## Calculated mean nearest-neighbour distance and band gap of crystals of space group C2/c

For 8 crystals of space group C2/c, the mean nearest-neighbour distance and band gap given here were obtained from r2SCAN calculations carried out with the unnamed plane-wave code. Unlike the other columns, the mean atomic mass is derived from the formula rather than calculated.

| crystal | mean nearest-neighbour distance (Å) | mean atomic mass (u) | band gap (eV) |
|---|---|---|---|
| Sr2ZnPd2 | 2.8284 | 90.7 | 0.00 |
| Sr3Si2P4 | 2.5208 | 49.2 | 1.21 |
| Sr3Si2As4 | 2.6144 | 68.7 | 1.25 |
| Ge3TeSe2 | 2.7710 | 83.9 | 0.25 |
| TiO2 | 1.8074 | 26.6 | 4.04 |
| LiZn2O3 | 2.0541 | 30.9 | 0.00 |
| Sr3Si2Sb4 | 2.7860 | 89.6 | 0.77 |
| Ga2GeO5 | 1.8167 | 36.5 | 3.35 |

The mean nearest-neighbour distance ranges from 1.8074 Å for TiO2 up to 2.8284 Å for Sr2ZnPd2. There is a general tendency for the mean atomic mass to be higher in crystals whose mean nearest-neighbour distance is larger. LiZn2O3 and Ga2GeO5 go against this: LiZn2O3 has the larger mean nearest-neighbour distance of the two (2.0541 Å against 1.8167 Å), yet its mean atomic mass is lower (30.9 u against 36.5 u). In the series Sr3Si2P4 2.5208 Å, Sr3Si2As4 2.6144 Å, Sr3Si2Sb4 2.7860 Å, each step down the group brings an increase in the mean nearest-neighbour distance.